The following table gives calculated band gaps for 16 crystals of space group P3m1 that contain sulfur. The calculations used SCAN and were carried out with GPAW. Prior to these calculations, all structures had been relaxed using r2SCAN. The mean atomic mass is not a calculated result. It follows directly from the chemical formula.

| crystal | band gap (eV) | mean atomic mass (u) |
|---|---|---|
| Zn3BeS4 | 3.2 | 42 |
| LiScS2 | 2.3 | 29 |
| Zn3SeS2 | 2.0 | 57 |
| ScAgS2 | 1.9 | 54 |
| Mg3HgS4 | 1.7 | 50 |
| Zn3HgS4 | 1.2 | 66 |
| ScCuS2 | 1.1 | 43 |
| Cd3SeS2 | 1.1 | 80 |
| HgPb3S4 | 1.0 | 119 |
| Cd3HgS4 | 0.9 | 83 |
| CdPbSeS | 0.8 | 108 |
| Cd2HgS3 | 0.7 | 87 |
| Zn3HgTe2S2 | 0.0 | 90 |
| CdHgTeS | 0.0 | 118 |
| NaCu4Se2S2 | 0.0 | 55 |
| Cd3HgTe2S2 | 0.0 | 107 |

In general, a larger band gap is accompanied by a lower mean atomic mass, with some exceptions. The tendency does not hold for HgPb3S4 and NaCu4Se2S2. Although the band gap of HgPb3S4 is larger (1.0 eV compared with 0.0 eV), its mean atomic mass, 119 u, is higher than that of NaCu4Se2S2, 55 u. Another exception is found for Zn3SeS2 and ScCuS2. Of the two, Zn3SeS2 has the larger band gap, at 2.0 eV against 1.1 eV, while its mean atomic mass (57 u) is higher than that of ScCuS2 (43 u). Averaged over the 3 crystals that contain tellurium, the band gap is 0.0 eV, while the remaining crystals average 1.4 eV.